The table lists the substitution energy and distance to the site's neighbours of 12 silicon-doped crystals, calculated with PET-OMat-S+D3(BJ) in UPET 0.3.1.

```
crystal	crystal structure	defect	substitution energy (eV)	mean distance to neighbours (Å)
C	diamond	Si-doped, cell of 54 atoms	4.19	1.73
ZrZnN2	P3m1	Si-doped, cell of 36 atoms	4.08	2.48
Al6SbAsP4	Cm	Si-doped, cell of 36 atoms	2.04	2.40
AlGaAg2Te4	I-4	Si-doped, cell of 32 atoms	1.62	2.57
Ga2In2TeSe3	P3m1	Si-doped, cell of 32 atoms	1.33	2.46
GaInSbP	P3m1	Si-doped, cell of 32 atoms	1.14	2.50
GaInSe2	–	Si-doped, sheet, cell of 36 atoms	1.08	2.44
Ga2SeS	P3m1	Si-doped, cell of 32 atoms	1.07	2.28
Al2Ga3In3As8	P3m1	Si-doped, cell of 48 atoms	1.03	2.43
AlGaIn2Sb4	Pmm2	Si-doped, cell of 32 atoms	1.01	2.63
AlGa3P4	P-43m	Si-doped, cell of 32 atoms	0.93	2.28
ZnSnP2	I-42d	Si-doped, cell of 32 atoms	-0.31	2.28
```

The substitution energy ranges from −0.31 eV for Si-doped ZnSnP2 to 4.19 eV for Si-doped C. The substitution energy does not follow the distance to the site's neighbours in any clear way here. The mean substitution energy is 1.15 eV among the 8 crystals that contain gallium and 2.50 eV among the rest.

Defect energies are given for neutral defects, with atoms exchanged with the pure elements.